Calculated density and mean nearest-neighbour distance of crystals that contain tellurium

We calculated the density and mean nearest-neighbour distance of 11 crystals that contain tellurium with LDA in SIESTA. The results are collected in the table. The mean atomic mass is derived from the composition and does not depend on the calculations.

| crystal | mean atomic mass (u) | density (g/cm³) | mean nearest-neighbour distance (Å) |
|---|---|---|---|
| Al2TeSe (R3m) | 65 | 4.046 | 2.5384 |
| Cu2SnTe3 (Imm2) | 105 | 6.319 | 2.5694 |
| Ga2Ge2Te5 (R3m) | 103 | 6.595 | 2.7854 |
| Pd2PtTe6 (R-3) | 130 | 9.049 | 2.6912 |
| CdHgTeS (R3m) | 118 | 6.824 | 2.5903 |
| ZnCd2Te3 (C2) | 112 | 5.958 | 2.6886 |
| HgSn3Te3Se (Amm2) | 127 | 7.396 | 2.8827 |
| Nb2TeS3 (Imm2) | 68 | 5.516 | 2.5005 |
| Ge2SbPTe5 (P3m1) | 104 | 6.452 | 2.9009 |
| Na2Mg2TeC (Pmm2) | 39 | 2.807 | 2.4750 |
| ScSbTe2Se (R3m) | 100 | 6.075 | 2.8441 |

Pd2PtTe6 shows the highest density in the table, 9.049 g/cm³, while Na2Mg2TeC shows the lowest, 2.807 g/cm³. In general, the density is higher where the mean atomic mass is higher.

The tendency fails for ZnCd2Te3 and Ga2Ge2Te5. Although ZnCd2Te3 has the higher mean atomic mass, 112 u against 103 u, its density of 5.958 g/cm³ is lower than the 6.595 g/cm³ of Ga2Ge2Te5. Because its volume per atom of 31.3 Å³ exceeds the 25.8 Å³ of Ga2Ge2Te5, ZnCd2Te3 has the lower density, although its atoms are heavier on average.